### Calculated Young's modulus, elastic constant C12 and Poisson's ratio of crystals of two elements

Listed here are 16 crystals of two elements with their Young's modulus, elastic constant C12 and Poisson's ratio. I obtained every value from SevenNet-0 calculations run in SevenNet 0.13.0.

| crystal | structure | Young's modulus (GPa) | C12 (GPa) | Poisson's ratio |
|---|---|---|---|---|
| ZrC | rock salt | 378 | 105.38 | 0.240 |
| TiO2 | P4_2/mnm | 242 | 169.54 | 0.304 |
| AlRh | CsCl type | 146 | 181.14 | 0.382 |
| TaMo | CsCl type | 119 | 203.76 | 0.415 |
| Nb7Cu6 | R-3m | 114 | 143.19 | 0.388 |
| ZrO2 | P4_2/nmc | 109 | 202.48 | 0.381 |
| InPt3 | Cu3Au type | 108 | 176.27 | 0.407 |
| MnPd3 | Cu3Au type | 98 | 79.88 | 0.323 |
| HfZn2 | cubic Laves | 80 | 96.16 | 0.385 |
| Bi2O3 | P-3m1 | 65 | 105.71 | 0.403 |
| TiAg3 | Cu3Au type | 59 | 81.86 | 0.391 |
| Be2Ge | antifluorite | 52 | 79.59 | 0.403 |
| Mg3As2 | P-3m1 | 45 | 48.39 | 0.357 |
| GdAg | CsCl type | 38 | 58.34 | 0.402 |
| CdSe | zinc blende | 35 | 39.67 | 0.369 |
| Li2F | CdI2 type | 29 | 30.38 | 0.376 |

Crystals with a higher Young's modulus mostly have a higher elastic constant C12 as well. ZrC and ZrO2 go against this: ZrC has the higher Young's modulus of the two (378 GPa against 109 GPa), yet its elastic constant C12 is lower (105.38 GPa against 202.48 GPa). The Young's modulus ranges from 29 GPa for Li2F to 378 GPa for ZrC.